### Calculated maximum atomic spin moment, density of states near the Fermi level and degree of spin polarisation near the Fermi level of crystals of space group I4mm

For 13 crystals of space group I4mm, the maximum atomic spin moment, density of states near the Fermi level and degree of spin polarisation near the Fermi level were calculated with PBE, using Quantum ESPRESSO 7.5. The table collects the results. The column of mean atomic masses is derived from the formulas rather than computed.

| crystal | max. spin moment of an atom (μB) | DOS within 0.2 eV of the Fermi level (states/eV per atom) | degree of spin polarisation (%) | mean atomic mass (u) |
|---|---|---|---|---|
| NiCuRh | 0.684 | 1.3 | 42 | 75.05 |
| CoNiPd | 1.953 | 1.1 | 68 | 74.68 |
| Fe2Co2Au3 | 2.878 | 1.0 | 69 | 117.21 |
| Fe2Co2Ni3 | 2.616 | 1.0 | 67 | 57.95 |
| FeCoPd | 2.885 | 0.8 | 66 | 73.73 |
| Fe2NiNO | 3.237 | 0.8 | 62 | 40.08 |
| Nb2VCN2 | 0.921 | 0.6 | 34 | 46.13 |
| ZrTi3VN5 | 0.548 | 0.5 | 12 | 35.58 |
| NaLuVO4 | 0.610 | 0.5 | 89 | 44.70 |
| SrVZnO4 | 0.515 | 0.5 | 77 | 38.28 |
| ZrTi3CrN5 | 2.122 | 0.4 | 11 | 35.69 |
| SrMgVO4 | 0.612 | 0.3 | 84 | 32.41 |
| KLaMoO4 | 0.709 | 0.3 | 48 | 48.28 |

As a rule, though not without exceptions, a higher density of states near the Fermi level goes with a higher mean atomic mass in this table. ZrTi3VN5 and KLaMoO4 go against the tendency. With 0.5 states/eV per atom against 0.3 states/eV per atom, the density of states near the Fermi level of ZrTi3VN5 is higher, while its mean atomic mass, 35.58 u, is lower than that of KLaMoO4, 48.28 u.